Distance to the site's neighbours, maximum atomic spin moment and change in volume per atom of point defects in crystals that contain titanium from calculation

The table lists the distance to the site's neighbours, maximum atomic spin moment and change in volume per atom of 8 point defects in crystals that contain titanium, calculated with r2SCAN in VASP 6.6.1.

| crystal | crystal structure | defect | mean distance to neighbours (Å) | max. spin moment of an atom (μB) | change in volume (%) |
|---|---|---|---|---|---|
| Sr2ZrTiO6 | I4/m | 4.17% N | 2.0572 | 0.5 | 0.55 |
| HfTiO4 | P-42_1m | N-doped, cell of 24 atoms | 2.0889 | 0.5 | 1.12 |
| Sc2Ti2O7 | C2/m | 16.7% Mg | 2.1398 | 0.1 | -0.51 |
| ZrTiPb2O6 | I4mm | 8.33% F | 2.2207 | 0.5 | 1.98 |
| TiO2 | I4_1/amd | La-doped, cell of 30 atoms | 2.3101 | 0.2 | 7.24 |
| TiFe | CsCl type | 25% Co | 2.5712 | 1.2 | 3.10 |
| Ti4As3 | I-43d | Mn-doped, cell of 28 atoms | 2.7337 | 3.7 | 0.28 |
| TiAl3 | C2/m | Mn-doped, cell of 24 atoms | 2.8040 | 3.4 | -1.07 |

As a tendency, the distance to the site's neighbours is larger for the crystals with a larger maximum atomic spin moment. Sr2ZrTiO6 with 4.17% N does not follow this tendency: its maximum atomic spin moment is larger than that of Sc2Ti2O7 with 16.7% Mg (0.5 μB compared with 0.1 μB), yet its distance to the site's neighbours is smaller (2.0572 Å compared with 2.1398 Å). Another case is N-doped HfTiO4, whose maximum atomic spin moment (0.5 μB) is larger than that of La-doped TiO2 (0.2 μB), while its distance to the site's neighbours (2.0889 Å) is smaller than that of La-doped TiO2 (2.3101 Å). The largest distance to the site's neighbours belongs to Mn-doped TiAl3 (2.8040 Å). The smallest belongs to Sr2ZrTiO6 with 4.17% N (2.0572 Å).